Using VASP with r2SCAN, I calculated the maximum gap near the Fermi level and distance to the site's neighbours of 16 point defects in crystals that contain lithium, and these are the values.

| crystal | crystal structure | defect | max. gap near the Fermi level (eV) | mean distance to neighbours (Å) |
|---|---|---|---|---|
| LiO | P6_3/mmc | P-doped, cell of 32 atoms | 0.8 | 1.670 |
| LiAuF6 | R-3 | Ag-doped, cell of 32 atoms | 1.4 | 1.902 |
| LiNbO3 | R-3 | Se-doped, cell of 40 atoms | 2.8 | 2.546 |
| NaLiGeTeO6 | R3 | V-doped, cell of 40 atoms | 2.0 | 1.939 |
| Li2ZrTeO6 | R3 | Mg-doped, cell of 40 atoms | 2.8 | 2.027 |
| Li3NbS4 | P-43m | Se-doped, cell of 32 atoms | 3.1 | 2.588 |
| Li3NbO4 | I-43m | S-doped, cell of 32 atoms | 3.6 | 2.397 |
| RbLiTa2O6 | Pmm2 | 16.7% F | 2.5 | 2.278 |
| LiCrO2 | R-3m | N-doped, cell of 28 atoms | 1.3 | 2.086 |
| LiZnSb | half-Heusler | S-doped, cell of 24 atoms | 0.3 | 2.636 |
| Li2WSnO6 | R3 | Cd-doped, cell of 40 atoms | 3.1 | 2.151 |
| LiAsF6 | R-3 | Sn-doped, cell of 32 atoms | 6.4 | 1.972 |
| Li2Ti6O13 | C2/m | 3.85% N | 1.8 | 2.120 |
| LiLa2FeO6 | R-3 | Mn-doped, cell of 40 atoms | 1.1 | 1.859 |
| Li3Sb | P6_3/mmc | 16.7% Hg | 0.7 | 2.935 |
| LiBO2 | P2_1/c | Cl-doped, cell of 32 atoms | 2.6 | 1.922 |

I find no clear link between the maximum gap near the Fermi level and the distance to the site's neighbours in this set. The mean distance to the site's neighbours is 2.510 Å for the 3 crystals that contain niobium and 2.115 Å for the remaining ones. At the top of the range in distance to the site's neighbours is Li3Sb with 16.7% Hg with 2.935 Å, at the bottom P-doped LiO with 1.670 Å.